Calculation of density and effective electron mass for crystals of space group I-4

For 8 crystals of space group I-4, the density and effective electron mass were calculated with VASP at the BEEF-vdW level. The results are given in the table.

| crystal | density (g/cm³) | electron mass (mₑ) |
|---|---|---|
| ZrHfGe2O8 | 7.0 | 0.86 |
| MgCuAgSiSe4 | 4.5 | 0.12 |
| TiAlAgTe4 | 4.8 | 0.81 |
| MgCdSn2P4 | 4.0 | 0.09 |
| ZnBeGe2N4 | 5.4 | 0.24 |
| AlAgSnTe4 | 5.1 | 0.41 |
| ZrAlAgTe4 | 4.8 | 0.66 |
| MgCdGe2P4 | 3.7 | 0.12 |

A higher density is, in most cases, accompanied by a larger effective electron mass. Not every pair fits. For ZnBeGe2N4 the density is 5.4 g/cm³ and the effective electron mass is 0.24 mₑ. For TiAlAgTe4 they are 4.8 g/cm³ and 0.81 mₑ. The effective electron mass of ZnBeGe2N4 is smaller, although its density is higher. The extremes of the effective electron mass are given by ZrHfGe2O8 with 0.86 mₑ at the upper end and by MgCdSn2P4 with 0.09 mₑ at the lower end.